## Results for crystals that contain silicon: maximum zone-centre phonon frequency without LO shift and mean nearest-neighbour distance

This table gives calculated values, not measured ones: the maximum zone-centre phonon frequency without LO shift and mean nearest-neighbour distance of 19 crystals that contain silicon, obtained with SevenNet-l3i5 in SevenNet 0.13.0. The mean atomic mass in the table follows from the formula and is not a calculated result.

```
crystal     structure  mean atomic mass (u)  max. phonon at Γ, no LO shift (cm⁻¹)  mean nearest-neighbour distance (Å)
YScSi2O7           C2                    27                                1026.8                                 1.74
ZnSiN2           P3m1                    30                                1015.7                                 1.79
Sr2ZrSi2O8       P4bm                    35                                1011.1                                 1.83
ZnCr4SiC2       P-6m2                    41                                 604.7                                 2.12
SiGe2Sn3N8         Pm                    46                                 824.4                                 1.90
Ag2PdSiO4       I-4m2                    52                                 993.0                                 2.00
Ni2IrSi6       I4/mmm                    53                                 357.9                                 2.37
Ga6Si2B         P-62m                    54                                 270.4                                 2.58
CoNiSiGe       P2_1/m                    55                                 368.2                                 2.30
CoWSi4         P4/mmm                    59                                 396.3                                 2.40
Co4SiGe3           Cm                    60                                 368.9                                 2.38
Fe6SiSn          R-3m                    60                                 340.5                                 2.41
K3SiBr7        P4/mbm                    64                                 343.0                                 2.83
CoPt2Si6        P-3m1                    69                                 387.0                                 2.36
Ru4Si3Ge           Pm                    70                                 396.4                                 2.45
AgRu3Si2       P6/mmm                    78                                 432.3                                 2.54
BaSi             Cmcm                    83                                 255.0                                 2.96
Pt8Si7Ge           Pm                   114                                 372.0                                 2.46
Pt2SiGe        Pmn2_1                   123                                 363.2                                 2.51
```

The maximum zone-centre phonon frequency without LO shift ranges from 255.0 cm⁻¹ for BaSi to 1026.8 cm⁻¹ for YScSi2O7. Where the mean nearest-neighbour distance is larger, the maximum zone-centre phonon frequency without LO shift is mostly lower. AgRu3Si2 departs from this tendency: its mean nearest-neighbour distance is larger than that of Ni2IrSi6 (2.54 Å against 2.37 Å), yet its maximum zone-centre phonon frequency without LO shift is higher (432.3 cm⁻¹ against 357.9 cm⁻¹). The comparison of Ru4Si3Ge with CoNiSiGe gives another counterexample. Although Ru4Si3Ge has the larger mean nearest-neighbour distance of the two (2.45 Å against 2.30 Å), its maximum zone-centre phonon frequency without LO shift is higher than that of CoNiSiGe, at 396.4 cm⁻¹ against 368.2 cm⁻¹. For the 3 crystals that contain oxygen, the mean maximum zone-centre phonon frequency without LO shift comes to 1010.3 cm⁻¹. The remaining crystals average 443.5 cm⁻¹.